### Maximum atomic spin moment and gap between filled and empty levels across point defects in crystals that contain silicon

We report maximum atomic spin moment and gap between filled and empty levels of 10 point defects in crystals that contain silicon, all computed with MS2 using VASP. Geometries come from an earlier relaxation with PBE.

```
crystal    crystal structure                                      defect  max. spin moment of an atom (μB)  gap between filled and empty levels (eV)
SiGe2                     Pm  Si vacancy (site 4 of 4), cell of 23 atoms                             0.000                                      0.00
MgSiO3                  Imm2                                    16.7% Al                             0.105                                      0.00
NaAlSi2O6               C2/c                Na vacancy, cell of 39 atoms                             0.155                                      0.00
Ge2SiN4                I-42d                  Bi-doped, cell of 28 atoms                             0.165                                      0.03
HfSiO4                 F-43m                   B-doped, cell of 24 atoms                             0.184                                      0.00
Si2SnC                   R3m                Sn vacancy, cell of 27 atoms                             0.297                                      0.00
Si3N4                  I-43d                   C-doped, cell of 28 atoms                             0.358                                      1.51
SiO2                      C2                  Ag-doped, cell of 24 atoms                             0.384                                      0.98
Si5GeN8                  I-4  Si vacancy (site 2 of 2), cell of 27 atoms                             0.488                                      0.49
Si2GeN4                   Pm  Si vacancy (site 2 of 4), cell of 27 atoms                             0.722                                      0.10
```

A larger gap between filled and empty levels tends to go with a larger maximum atomic spin moment. One departure: C-doped Si3N4 exceeds the Si vacancy in Si2GeN4 in gap between filled and empty levels (1.51 eV against 0.10 eV), while its maximum atomic spin moment of 0.358 μB is smaller than the 0.722 μB of the Si vacancy in Si2GeN4.